For 7 crystals of space group C2 that contain nitrogen, I calculated the mean nearest-neighbour distance, transverse speed of sound, Poisson's ratio and longitudinal speed of sound with PET-OMAD-S+D3(BJ) in UPET 0.3.1. The results are in the table below.

| crystal | mean nearest-neighbour distance (Å) | transverse speed of sound (km/s) | Poisson's ratio | longitudinal speed of sound (km/s) |
|---|---|---|---|---|
| Hf3Si3N8 | 1.7921 | 3.2 | 0.3121 | 6.09 |
| Zr3Si3N8 | 1.7957 | 3.7 | 0.3260 | 7.37 |
| MgZn5Al4N8 | 1.9047 | 2.8 | 0.2973 | 5.13 |
| Mg3Zn3Al4N8 | 1.9305 | 4.1 | 0.2886 | 7.46 |
| Al2Ga4PN5 | 1.9577 | 4.1 | 0.2830 | 7.48 |
| Al3InAs2N2 | 2.0740 | 3.3 | 0.3017 | 6.23 |
| Al2Ga4P5N | 2.1719 | 3.5 | 0.2831 | 6.44 |

There is a general tendency for the Poisson's ratio to be lower where the mean nearest-neighbour distance is larger. This does not hold for Al3InAs2N2 and Mg3Zn3Al4N8. The mean nearest-neighbour distance of Al3InAs2N2 is larger, at 2.0740 Å against 1.9305 Å, but its Poisson's ratio is higher, at 0.3017 against 0.2886.